### Worked example with films that contain titanium: density of states near the Fermi level and work function

Below you will find 7 films that contain titanium. Their density of states near the Fermi level and work function were calculated with r2SCAN, and GPAW was the program used. These calculations start from structures that had already been relaxed with PBE.

```
crystal       crystal structure    film  DOS within 0.2 eV of the Fermi level (states/eV per atom)  work function (eV)
Ti2AlGa(110)               Pmmm   9.3 Å                                                        1.0               4.373
TiAl(110)                P4/mmm  12.0 Å                                                        0.8               4.136
TiNbAl6(010)               C2/m   3.8 Å                                                        0.8               4.257
TiGa3(100)               I4/mmm   7.6 Å                                                        0.7               4.451
TiSi(010)                  Cmmm  12.5 Å                                                        0.6               3.555
TiGa6W(010)                C2/m   9.5 Å                                                        0.5               4.476
HfTiSi2(010)             P2_1/m   5.6 Å                                                        0.4               3.971
```

The largest work function belongs to TiGa6W(010), at 4.476 eV. At the other end sits TiSi(010), whose work function of 3.555 eV is the smallest in the table. Comparing density of states near the Fermi level and work function in this table, no clear relation between the two appears. The 3 crystals that contain gallium have a mean work function of 4.433 eV. For the others, the mean is 3.980 eV.